# Table of band gap and effective hole mass for crystals that contain aluminium

This section reports the band gap and effective hole mass of 20 crystals that contain aluminium. The values were calculated with FLEUR, using LDA. These calculations start from structures relaxed with a different method, PBEsol. With LDA, band gaps are generally obtained smaller than in measurements.

| crystal | structure | band gap (eV) | hole mass (mₑ) |
|---|---|---|---|
| Al2InN3 | I-4m2 | 1.8 | 0.515 |
| Sc2AlInN4 | Cm | 1.2 | 0.513 |
| Al2CdS4 | spinel | 2.4 | 0.646 |
| Al3Sb2As | Imm2 | 1.0 | 0.181 |
| YAlO3 | Imma | 4.3 | 0.991 |
| AlGa3SbP3 | R3m | 0.4 | 0.167 |
| Ca2AlSbO6 | Fm-3m | 2.7 | 0.919 |
| Al2AsP | P3m1 | 1.6 | 0.319 |
| CaAl2S4 | spinel | 2.3 | 1.715 |
| Sc2AlInN4 | I-4m2 | 1.3 | 0.672 |
| Al6Sb3As2P | P3m1 | 0.4 | 0.240 |
| Al2GaN3 | I4/mmm | 2.4 | 0.732 |
| Al3BAs2P2 | P3m1 | 0.6 | 0.291 |
| Sc2AlInN4 | R3m | 0.9 | 0.628 |
| Al3InN4 | P3m1 | 1.5 | 0.721 |
| Sc3AlInN5 | P2/m | 0.9 | 0.460 |
| MgZrAl2O6 | P4/mmm | 1.9 | 1.727 |
| Y2Al4GaInN8 | C2/m | 0.7 | 0.507 |
| Al2O3 | R-3 | 5.8 | 2.004 |
| Sc3Al2InN6 | Cm | 0.6 | 0.362 |

The smallest effective hole mass was calculated for AlGa3SbP3, 0.167 mₑ, whereas Al2O3 reaches the largest effective hole mass in the set, 2.004 mₑ. A broad positive relation between effective hole mass and band gap is observed: a larger effective hole mass mostly goes with a larger band gap.

A counterexample is Sc2AlInN4 (R3m), whose effective hole mass (0.628 mₑ) is larger than that of Al2AsP (0.319 mₑ) but whose band gap (0.9 eV) is smaller than the value for Al2AsP (1.6 eV). Separating the 4 crystals that contain oxygen from the others gives mean effective hole masses of 1.410 mₑ and 0.542 mₑ, respectively.